For 9 tin vacancies, the table gives the outward shift of the neighbours and maximum shift of a host atom. The values come from calculations with PBEsol, carried out in GPAW.

```
crystal      crystal structure                                                                   defect  mean outward shift of neighbours (Å)  max. shift of a host atom (Å)
SiGe2Sn                     Cm                               Sn vacancy (site 2 of 3), cell of 35 atoms                                 -0.69                          2.051
Si4Sn                       Cm                               Sn vacancy (site 1 of 2), cell of 29 atoms                                 -0.62                          0.768
Si3Ge2Sn                  P3m1                                             Sn vacancy, cell of 23 atoms                                 -0.51                          0.648
Si7Sn                       Pm      Sn vacancy, −1% biaxial strain in the (001) plane, cell of 31 atoms                                 -0.48                          0.687
Si3Ge4Sn                 P-43m                                             Sn vacancy, cell of 31 atoms                                 -0.33                          0.334
Si5Sn2C                   Cmm2                                             Sn vacancy, cell of 31 atoms                                 -0.26                          0.618
SnTe                      R-3m  Sn vacancy, +0.75% biaxial strain in the (0001) plane, cell of 31 atoms                                  0.02                          0.051
Ge3Sn3TeSe5               P3m1                               Sn vacancy (site 1 of 3), cell of 35 atoms                                  0.05                          0.144
GeSnSeS                    R3m                                             Sn vacancy, cell of 27 atoms                                  0.07                          0.161
```

The maximum shift of a host atom and the outward shift of the neighbours broadly run in opposite directions. Compare the Sn vacancy in GeSnSeS with the Sn vacancy in SnTe. The maximum shift of a host atom is 0.161 Å for the Sn vacancy in GeSnSeS and 0.051 Å for the Sn vacancy in SnTe. The outward shift of the neighbours, however, is 0.07 Å for the Sn vacancy in GeSnSeS and 0.02 Å for the Sn vacancy in SnTe, so it is larger for the Sn vacancy in GeSnSeS.

The maximum shift of a host atom is largest for the Sn vacancy in SiGe2Sn (2.051 Å). It is smallest for the Sn vacancy in SnTe (0.051 Å). Averaged over the 6 crystals that contain silicon, the maximum shift of a host atom is 0.851 Å. For the remaining crystals the mean is 0.119 Å.